**Minimum optical phonon frequency and lattice thermal conductivity at 300 K across crystals of four elements**

For 18 crystals of four elements I calculated the minimum optical phonon frequency and lattice thermal conductivity at 300 K with r2SCAN, using VASP, and collected the results below.

| crystal | structure | min. optical phonon at Γ (cm⁻¹) | lattice thermal conductivity at 300 K (W/(m K)) |
|---|---|---|---|
| Al2Ga3InN6 | P-4m2 | 96.93 | 76.2 |
| AlInAsP | R3m | 65.07 | 38.7 |
| Ga2InAsP2 | I-4m2 | 72.60 | 35.1 |
| Al2InAsP2 | Imm2 | 86.64 | 29.0 |
| AlGaAg2O4 | P-3m1 | 56.16 | 28.0 |
| Al3B2As3P2 | R3m | 61.83 | 22.7 |
| Al2InSbP2 | Cm | 71.99 | 22.4 |
| Al3In2As3P2 | R3m | 42.04 | 22.1 |
| AlInSbAs | R3m | 49.55 | 20.7 |
| Al2InBiP2 | Cm | 58.07 | 15.7 |
| GaInAg2O4 | P-3m1 | 13.30 | 14.1 |
| Ga2InSbAs2 | P3m1 | 35.58 | 11.2 |
| Ga2InSb2As | I-4m2 | 41.15 | 11.1 |
| CaAlAsO | P6_3mc | 77.79 | 9.6 |
| Ba2TaAlO6 | Fm-3m | 140.77 | 8.7 |
| Sc2Ga3InN6 | P-3m1 | 80.61 | 6.7 |
| KAlC2O6 | R-3 | 131.22 | 5.5 |
| RbAlC2O6 | R-3 | 92.12 | 4.3 |

Al2Ga3InN6 has the highest lattice thermal conductivity at 300 K in the table at 76.2 W/(m K), and RbAlC2O6 the lowest at 4.3 W/(m K). There is no clear trend linking lattice thermal conductivity at 300 K to minimum optical phonon frequency among these crystals.

Whether all of these crystals can be made is not something these calculations show. A few exist only on paper.